For 15 crystals of space group Imm2, the table gives band gap, density and volume per atom. The values come from optB88-vdW calculations run in CP2K.

```
crystal      band gap (eV)  density (g/cm³)  volume per atom (Å³)
Ta3Nb2Si3C2            0.0              9.4                 14.80
TiWAs2                 0.0              9.4                 16.87
Ta3Nb2Si4C             0.0              8.9                 15.90
AlPd3Pb2Cl2            0.0              7.3                 23.75
WMo3Se8                0.9              7.1                 21.55
Nb2AsP                 0.0              7.0                 17.23
Zr3WTe8                0.0              6.6                 30.84
PtGe3Se2S2             0.0              6.4                 20.71
LiIn2BiSeS             0.0              5.2                 29.58
In5As4P                0.0              5.1                 29.36
Sc2GeTe2Se2            0.4              5.0                 27.10
GaIn2P3                0.4              4.4                 24.73
Al2GaAs3               1.2              4.1                 23.70
BaSrLi2P2              1.2              3.4                 24.13
Al2GaP3                1.8              2.9                 20.93
```

Close in density, at 7.1 g/cm³ and 7.0 g/cm³, the crystals WMo3Se8 and Nb2AsP are far apart in band gap, at 0.9 eV and 0.0 eV. On the whole, band gap runs against density: where the density is higher, the band gap tends to be smaller. WMo3Se8 and In5As4P go against this: WMo3Se8 has the higher density of the two (7.1 g/cm³ against 5.1 g/cm³), yet its band gap is larger, 0.9 eV against 0.0 eV. The 3 crystals that contain gallium have a mean density of 3.8 g/cm³, the others one of 6.7 g/cm³.